### Yttrium-doped crystals and their distance to the site's neighbours, change in volume per atom and substitution energy

Below are 8 yttrium-doped crystals. The columns give their distance to the site's neighbours, change in volume per atom and substitution energy. These values come from PET-OMat-S+D3(BJ) calculations in UPET.

```json
[
  {"crystal": "LaNbO4", "crystal structure": "C2/c", "defect": "Y-doped, cell of 24 atoms", "mean distance to neighbours (Å)": 2.3919, "change in volume (%)": -3.17, "substitution energy (eV)": 0.0},
  {"crystal": "La2O3", "crystal structure": "P-3m1", "defect": "Y-doped, cell of 30 atoms", "mean distance to neighbours (Å)": 2.4210, "change in volume (%)": -1.43, "substitution energy (eV)": -0.1},
  {"crystal": "Sr2ZrHfO6", "crystal structure": "I4/m", "defect": "Y-doped, cell of 30 atoms", "mean distance to neighbours (Å)": 2.5940, "change in volume (%)": -1.38, "substitution energy (eV)": 0.6},
  {"crystal": "ThSnI6", "crystal structure": "P-31c", "defect": "Y-doped, cell of 32 atoms", "mean distance to neighbours (Å)": 3.0186, "change in volume (%)": -1.01, "substitution energy (eV)": 0.3},
  {"crystal": "Hf5Se4S6", "crystal structure": "P3m1", "defect": "Y-doped, cell of 45 atoms", "mean distance to neighbours (Å)": 2.6857, "change in volume (%)": 0.77, "substitution energy (eV)": 0.3},
  {"crystal": "ZrHf3O8", "crystal structure": "P-42m", "defect": "Y-doped, cell of 48 atoms", "mean distance to neighbours (Å)": 2.2230, "change in volume (%)": 1.43, "substitution energy (eV)": 1.0},
  {"crystal": "ScAlGa2N4", "crystal structure": "P-42m", "defect": "Y-doped, cell of 32 atoms", "mean distance to neighbours (Å)": 2.1810, "change in volume (%)": 1.61, "substitution energy (eV)": 0.9},
  {"crystal": "ZrO2", "crystal structure": "P4_2/nmc", "defect": "Y-doped, cell of 24 atoms", "mean distance to neighbours (Å)": 2.2796, "change in volume (%)": 1.76, "substitution energy (eV)": 2.1}
]
```

Crystals with a higher substitution energy mostly have a larger change in volume per atom as well. This is a tendency, not a strict rule. An exception: Y-doped Sr2ZrHfO6 has a substitution energy of 0.6 eV, above the 0.3 eV of Y-doped Hf5Se4S6. Its change in volume per atom, −1.38 %, is smaller than the 0.77 % of Y-doped Hf5Se4S6. Of all crystals here, Y-doped ZrO2 has the largest change in volume per atom. Its value is 1.76 %. The smallest change in volume per atom is that of Y-doped LaNbO4, at −3.17 %. Defects are taken as neutral. The reference for exchanged atoms is the pure elements.